For 11 crystals that contain tin, the table shows effective electron mass and band gap. These are results of r2SCAN calculations run in GPAW. Relaxation of the structures was done first, with PBEsol. The mean atomic mass comes from the formula, not from the calculations.

| crystal | structure | electron mass (mₑ) | mean atomic mass (u) | band gap (eV) |
|---|---|---|---|---|
| Cd2GeSnP4 | Aem2 | 0.080 | 67.5 | 0.45 |
| Na2SnTeO6 | R-3 | 0.484 | 38.8 | 1.77 |
| SnO2 | I4_1/amd | 0.242 | 50.2 | 2.26 |
| MgZnSn2O6 | R3 | 0.268 | 42.3 | 2.67 |
| ZrSnPb2O6 | P4mm | 0.350 | 72.0 | 2.80 |
| TiSnPb2O6 | R3m | 0.991 | 67.7 | 2.97 |
| CsKSnCl6 | F-43m | 0.521 | 55.9 | 3.05 |
| CsRbSnCl6 | F-43m | 0.540 | 61.1 | 3.09 |
| Ba2SnO4 | I4/mmm | 0.400 | 65.3 | 3.43 |
| SnSiO4 | F-43m | 0.505 | 35.1 | 3.75 |
| K2SnF6 | P-3 | 0.716 | 34.5 | 6.27 |

The effective electron mass ranges from 0.080 mₑ for Cd2GeSnP4 to 0.991 mₑ for TiSnPb2O6. On the whole, the band gap is larger where the effective electron mass is larger.

Not every pair follows the tendency. TiSnPb2O6 has a larger effective electron mass than SnSiO4 (0.991 mₑ and 0.505 mₑ), but its band gap is smaller (2.97 eV and 3.75 eV). Na2SnTeO6 is another exception. It has the larger effective electron mass (0.484 mₑ against 0.268 mₑ for MgZnSn2O6), yet its band gap is smaller, at 1.77 eV against 2.67 eV.